Table: work function and density of states near the Fermi level of films with (010) faces

Below are 12 films with (010) faces. For each one, the table gives work function and density of states near the Fermi level. The values come from WC calculations in SIESTA. Before these calculations, the structures had been relaxed with PBE.

```
crystal           crystal structure    film  work function (eV)  DOS within 0.2 eV of the Fermi level (states/eV per atom)
TiNbO4(010)                    Cmmm   3.4 Å               5.161                                                      0.581
Fe3Pd(010)                     Cmmm   4.2 Å               4.676                                                      0.854
Ni3Te2(010)                  P2_1/m  11.5 Å               4.542                                                      0.970
VWSi2Ge2(010)                  Cmmm   8.0 Å               4.437                                                      0.601
GaAlSb2(010)                     Cm   5.5 Å               4.424                                                      0.265
Ni2SiGe(010)                 P2_1/m   5.1 Å               4.417                                                      0.545
CoAgSn2(010)                 Pmn2_1  13.8 Å               4.375                                                      0.675
NbWMo2(010)                    Cmm2   9.1 Å               4.330                                                      0.807
TaNbWC3(010)                   Imm2   8.9 Å               3.797                                                      0.612
K2SiPbTe4(010)                 C2/m  10.5 Å               3.752                                                      0.354
Ti3CoPd2Ge3(010)               Amm2  11.5 Å               3.713                                                      0.742
LaSi(010)                      Pnma   6.0 Å               2.727                                                      1.087
```

In this table, density of states near the Fermi level and work function show no clear relation. The density of states near the Fermi level ranges from 0.265 states/eV per atom for GaAlSb2(010) to 1.087 states/eV per atom for LaSi(010).